Maximum shift of a host atom and outward shift of the neighbours, calculated for point defects in crystals that contain silicon

Calculated values of maximum shift of a host atom and outward shift of the neighbours are given for 6 point defects in crystals that contain silicon. The calculations used Tersoff in LAMMPS 22 Jul 2025.

| crystal | crystal structure | defect | max. shift of a host atom (Å) | mean outward shift of neighbours (Å) |
|---|---|---|---|---|
| SiGe | P-6m2 | Ge-on-Si antisite, cell of 36 atoms | 0.034 | 0.033 |
| SiGe2 | P3m1 | Si-on-Ge antisite (site 8 of 8), cell of 36 atoms | 0.037 | -0.035 |
| Si2Ge | P3m1 | Ge vacancy (next to 4 Ge), cell of 35 atoms | 0.142 | 0.073 |
| Si7C | P-43m | Si-on-C antisite, cell of 32 atoms | 0.377 | 0.377 |
| Si7Ge | R3 | Ge-on-Si antisite (site 2 of 3), cell of 32 atoms | 0.046 | 0.044 |
| SiGe7 | Pmm2 | Ge vacancy (site 4 of 5), +3% biaxial strain in the (100) plane, cell of 31 atoms | 0.257 | 0.243 |

The Si-on-C antisite in Si7C has the largest maximum shift of a host atom (0.377 Å), while the Ge-on-Si antisite in SiGe has the smallest maximum shift of a host atom (0.034 Å). The maximum shift of a host atom and the outward shift of the neighbours broadly move together: crystals with a larger maximum shift of a host atom generally have a larger outward shift of the neighbours. Compare the Si-on-Ge antisite in SiGe2 with the Ge-on-Si antisite in SiGe: the maximum shift of a host atom is 0.037 Å against 0.034 Å, so larger for the Si-on-Ge antisite in SiGe2, while the outward shift of the neighbours of the Si-on-Ge antisite in SiGe2 is smaller, -0.035 Å against 0.033 Å.